PBE calculations in VASP give the formation energy, mean nearest-neighbour distance and density shown below for 14 crystals of space group Cm.

| crystal | formation energy (eV/atom) | mean nearest-neighbour distance (Å) | density (g/cm³) |
|---|---|---|---|
| Al5InAs2P4 | −0.50 | 2.42 | 3.21 |
| Al3Ga3P5N | −0.45 | 2.23 | 3.32 |
| Mg3ZnO4 | −2.36 | 1.99 | 3.44 |
| YAl2N3 | −1.29 | 1.96 | 3.98 |
| Sc3CoBC3 | −0.48 | 1.88 | 4.32 |
| Si2SnC5 | 0.61 | 1.74 | 4.46 |
| In3AsP2 | −0.23 | 2.60 | 4.85 |
| AlGa5Sb5N | 0.00 | 2.45 | 5.22 |
| GaIn2As3 | −0.26 | 2.57 | 5.25 |
| Ga3In2Sb2As3 | −0.22 | 2.58 | 5.28 |
| Ti7TaSiC3 | −0.44 | 2.14 | 5.40 |
| HfIn2GeO7 | −2.09 | 1.90 | 6.15 |
| MgSn2Pb2Te2Se3 | −0.53 | 2.92 | 6.51 |
| Zn2HgO3 | −0.99 | 2.03 | 7.44 |

- The highest density belongs to Zn2HgO3 (7.44 g/cm³), the lowest to Al5InAs2P4 (3.21 g/cm³).
- In this set, the mean nearest-neighbour distance does not follow the density in any clear way.
- Crystals that contain phosphorus (3 in all) average 3.79 g/cm³ in density, against 5.22 g/cm³ for the remaining ones.

With PBE, volumes usually come out slightly larger than measured and densities slightly too low.